Calculated effective hole mass and minimum direct gap of crystals of three elements

The table below lists the effective hole mass and minimum direct gap of 10 crystals of three elements, calculated with PBE+D2 in Quantum ESPRESSO. The structures used here come from an earlier relaxation with PBE, a different method. Unlike the other columns, the mean atomic mass comes from the chemical formula, not from the calculations.

| crystal | structure | hole mass (mₑ) | mean atomic mass (u) | minimum direct gap (eV) |
|---|---|---|---|---|
| CdSiAs2 | I-42d | 0.075 | 72.6 | 0.37 |
| Al4Sb3As | Amm2 | 0.159 | 68.5 | 0.42 |
| ZnSiAs2 | I-42d | 0.130 | 60.8 | 0.87 |
| MgSiAs2 | I-42d | 0.214 | 50.6 | 1.26 |
| BeSiAs2 | I-42d | 0.218 | 46.7 | 1.07 |
| Sc3InN4 | Pm-3m | 0.564 | 38.2 | 0.75 |
| SiGe5N8 | F-43m | 0.707 | 35.9 | 1.92 |
| Al4AsP3 | Amm2 | 0.303 | 34.5 | 1.47 |
| Si4SnC5 | P3m1 | 0.610 | 29.1 | 2.20 |
| Si4GeC5 | P3m1 | 0.565 | 24.5 | 2.86 |

As a rule, the higher the mean atomic mass, the smaller the effective hole mass, though not without exceptions. One pair that goes against it is SiGe5N8 (mean atomic mass 35.9 u, effective hole mass 0.707 mₑ) and Si4GeC5 (mean atomic mass 24.5 u, effective hole mass 0.565 mₑ). SiGe5N8 has the higher mean atomic mass, yet its effective hole mass is larger. The 6 crystals that contain arsenic have a mean effective hole mass of 0.183 mₑ, the others one of 0.611 mₑ. Start with the extremes: the effective hole mass is largest for SiGe5N8, at 0.707 mₑ, and smallest for CdSiAs2, at 0.075 mₑ.